# The distance to the site's neighbours, substitution energy and change in volume per atom of silver-doped crystals

The table below lists the distance to the site's neighbours, substitution energy and change in volume per atom of 6 silver-doped crystals, all calculated with PET-OMAD-S+D3(BJ) in UPET.

| crystal | crystal structure | defect | mean distance to neighbours (Å) | substitution energy (eV) | change in volume (%) |
|---|---|---|---|---|---|
| InCuSe2 | I-42d | Ag-doped, cell of 40 atoms | 2.56 | 0.241 | 1.2 |
| ZnCd3Se4 | P-43m | Ag-doped, cell of 32 atoms | 2.56 | 1.699 | 0.8 |
| ZnSnP2 | I-42d | Ag-doped, cell of 32 atoms | 2.39 | 1.332 | 0.6 |
| MgSnSeS | R3m | Ag-doped, cell of 28 atoms | 2.74 | 2.403 | -0.5 |
| Mg3AsP | Pmm2 | Ag-doped, cell of 30 atoms | 2.66 | 1.471 | -0.5 |
| Cs3RbF4 | Pm-3m | Ag-doped, cell of 32 atoms | 2.80 | 4.375 | -0.8 |

- One trend stands out: when the distance to the site's neighbours is larger, the substitution energy is in most cases higher too.
- Exceptions do occur, such as Ag-doped InCuSe2 compared with Ag-doped ZnSnP2. With 2.56 Å against 2.39 Å, Ag-doped InCuSe2 has the larger distance to the site's neighbours, but its substitution energy (0.241 eV) is lower than that of Ag-doped ZnSnP2 (1.332 eV).
- A quick scan shows that the substitution energy ranges from 0.241 eV for Ag-doped InCuSe2 up to 4.375 eV for Ag-doped Cs3RbF4.

The defects are neutral, and their energies are for atoms exchanged with the pure elements.